The table lists Poisson's ratio, shear modulus, transverse speed of sound and lattice parameter a for 10 crystals of space group P2 that contain silicon. All values were calculated at the PET-MAD-S 1.6 level with UPET.

```
crystal       Poisson's ratio  shear modulus (GPa)  transverse speed of sound (km/s)   a (Å)
TiVMoSi6                 0.16                  148                             5.392  4.5996
ZrTiNb4Si12              0.17                  130                             4.941  4.7978
ZrTiMoSi6                0.19                  122                             4.873  4.7187
TiTaVSi6                 0.17                  135                             4.691  4.6404
TiTaMoSi6                0.17                  143                             4.647  4.6544
HfTiMoSi6                0.18                  125                             4.443  4.7013
ZrTiTa4Si12              0.17                  130                             4.134  4.7707
ZrTaSi2Ge2               0.21                   96                             3.439  5.0399
TaSi2Ge2PbC2             0.33                   39                             2.339  4.9410
Ta2SiGe2PbC2             0.38                   26                             1.754  5.0589
```

- Among the crystals listed, lattice parameter a is largest for Ta2SiGe2PbC2 and smallest for TiVMoSi6, with 5.0589 Å and 4.5996 Å respectively.
- In most cases, the larger the lattice parameter a, the lower the shear modulus.
- ZrTiNb4Si12 departs from the tendency relative to ZrTiMoSi6: lattice parameter a 4.7978 Å against 4.7187 Å, shear modulus 130 GPa against 122 GPa. Its shear modulus is thus higher although its lattice parameter a is larger.
- For the 7 entries that contain titanium, the mean lattice parameter a is 4.6976 Å. It is 5.0133 Å for all other entries.